Calculated outward shift of the neighbours, maximum shift of a host atom and maximum atomic spin moment of point defects in crystals that contain selenium

The table lists the outward shift of the neighbours, maximum shift of a host atom and maximum atomic spin moment of 15 point defects in crystals that contain selenium, calculated with PBE in the unnamed plane-wave code.

```
crystal,crystal structure,defect,mean outward shift of neighbours (Å),max. shift of a host atom (Å),max. spin moment of an atom (μB)
TiSeS,–,"Se vacancy, sheet, cell of 35 atoms",0.3,0.4,0.12
Sn4Se7S,–,"Sn vacancy (site 4 of 4), sheet, cell of 35 atoms",0.2,1.2,0.36
Ga2TeSe,–,"Se-on-Ga antisite (next to 1 Ga and 3 Te), sheet, cell of 64 atoms",0.2,0.3,0.20
CrAgSe2,R3m,"Ag-on-Cr antisite, +1% biaxial strain in the (0001) plane, cell of 28 atoms",0.2,0.8,2.77
In2SeS,–,"In vacancy (next to 1 In and 3 S), sheet, cell of 35 atoms",0.1,1.0,0.11
FeCuIr4Se8,F-43m,"Se vacancy (next to 1 Fe and 3 Ir), cell of 27 atoms",0.1,0.2,3.01
WSe2,–,"W-on-Se antisite, sheet, cell of 36 atoms",0.0,0.1,0.91
NbCu3Se3S,R3m,"Nb vacancy, cell of 31 atoms",-0.1,0.2,0.10
GaSe,–,"Ga vacancy, sheet, cell of 63 atoms",-0.3,1.3,0.13
MnSe,R-3m,"Se vacancy, cell of 27 atoms",-0.3,0.8,4.18
AlCuSiSe4,I-4,"Al vacancy, cell of 34 atoms",-0.4,0.6,0.10
Mn2TeSe,Cm,"Se vacancy, cell of 31 atoms",-0.4,0.6,4.21
Ga2CdSe4,I-4,"Ga vacancy (site 1 of 2), cell of 34 atoms",-0.5,0.8,0.12
AlInHgSe2S2,C2,"In vacancy, cell of 34 atoms",-0.6,1.0,0.26
ZnIn2Se4,I-4,"In vacancy (site 2 of 2), −1% biaxial strain in the (001) plane, cell of 34 atoms",-0.6,0.9,0.13
```

Sorting by maximum atomic spin moment does not sort the crystals by outward shift of the neighbours in any clear way. Averaged over the 5 crystals that contain sulfur, the maximum atomic spin moment is 0.19 μB, against 1.58 μB for the others.